We computed minimum direct gaps with WC in Quantum ESPRESSO for 8 crystals of space group Cmmm, and the table gives the results. For the structures, we relied on a prior relaxation with PBE. The mean atomic mass column is not a result of the calculations but follows from the formula.

\begin{tabular}{lrr}
\hline
crystal & minimum direct gap (eV) & mean atomic mass (u) \\
\hline
LaTaO4 & 2.7 & 64 \\
YTaO4 & 2.7 & 56 \\
ScTaO4 & 2.5 & 48 \\
Zr2HfTiO8 & 2.5 & 45 \\
GeSnO4 & 0.5 & 43 \\
La2ScAl3O9 & 2.4 & 37 \\
ScNbO4 & 2.2 & 34 \\
Ti3GeO8 & 1.4 & 29 \\
\hline
\end{tabular}

- Taking the 3 crystals that contain tantalum on their own gives a mean minimum direct gap of 2.6 eV, against 1.8 eV for the others.
- The mean atomic mass and the minimum direct gap move in the same direction for most of these crystals, with a higher mean atomic mass generally meaning a larger minimum direct gap.
- Look at GeSnO4 and ScNbO4 to see that the rule is not strict: GeSnO4 has a higher mean atomic mass (43 u against 34 u), but a smaller minimum direct gap (0.5 eV against 2.2 eV).